## Maximum atomic spin moment and gap between filled and empty levels for point defects in crystals that contain lanthanum

For 6 point defects in crystals that contain lanthanum, the maximum atomic spin moment and gap between filled and empty levels were calculated in GPAW with HSE06@PBE. The results are tabulated here. Structures: relaxed with PBEsol before these calculations.

| crystal | crystal structure | defect | max. spin moment of an atom (μB) | gap between filled and empty levels (eV) |
|---|---|---|---|---|
| LaTa3O9 | C2/m | N-doped, cell of 26 atoms | 0.240 | 1.53 |
| LaYO3 | P-3m1 | 5.56% N | 0.218 | 1.64 |
| LaYNb2O8 | C2 | La-on-Nb antisite (site 2 of 2), cell of 24 atoms | 0.295 | 1.87 |
| LaCO | C2/m | B-doped, cell of 24 atoms | 0.127 | 1.63 |
| LaLuTa2O8 | C2 | La-on-Ta antisite (site 1 of 2), cell of 24 atoms | 0.291 | 1.88 |
| La3Al3N2O6 | Cm | La vacancy (next to 1 N and 3 O), cell of 27 atoms | 0.494 | 1.47 |

Range of the maximum atomic spin moment: from 0.127 μB for B-doped LaCO to 0.494 μB for the La vacancy in La3Al3N2O6. The maximum atomic spin moment and the gap between filled and empty levels show no consistent connection here.